## Densities of states near the Fermi level for a set of crystals of space group P3m1 that contain sulfur

For 19 crystals of space group P3m1 that contain sulfur, we calculated the densities of states near the Fermi level using rSCAN as implemented in VASP, and the results are collected here. Before the calculations, the structures were relaxed using PBE+D3(BJ). Mean atomic masses are taken from the chemical formulas rather than from the calculations.

```
crystal    DOS within 0.2 eV of the Fermi level (states/eV per atom)  mean atomic mass (u)
Nb2TeS3                                                        0.912                    68
PtReSe2S2                                                      0.781                   101
Re2TeSe2S                                                      0.749                   115
TaReSeS3                                                       0.676                    90
TaReSe3S                                                       0.603                   106
ReWSe2S2                                                       0.490                    99
VReSeS3                                                        0.487                    69
ReMoSe2S2                                                      0.480                    84
NbMoSe3S                                                       0.465                    76
TaWSe2S2                                                       0.407                    98
TaWSeS3                                                        0.403                    90
NbSnSeS3                                                       0.396                    64
ReWSe3S                                                        0.394                   107
ReSnSe2S2                                                      0.387                    88
ReMoSeS3                                                       0.377                    76
ReWSeS3                                                        0.356                    91
TaSnSeS3                                                       0.335                    79
Hf2TeSeS2                                                      0.287                   105
MoSnSe3S                                                       0.129                    81
```

Across these crystals, the mean atomic mass gives little guide to the density of states near the Fermi level. The mean density of states near the Fermi level comes to 0.312 states/eV per atom across the 4 crystals that contain tin, and to 0.524 states/eV per atom across the others. Among these crystals, Nb2TeS3 has the highest density of states near the Fermi level (0.912 states/eV per atom) and MoSnSe3S the lowest (0.129 states/eV per atom). TaReSe3S and Hf2TeSeS2 are close in mean atomic mass (106 u, 105 u) yet far apart in density of states near the Fermi level (0.603 states/eV per atom, 0.287 states/eV per atom).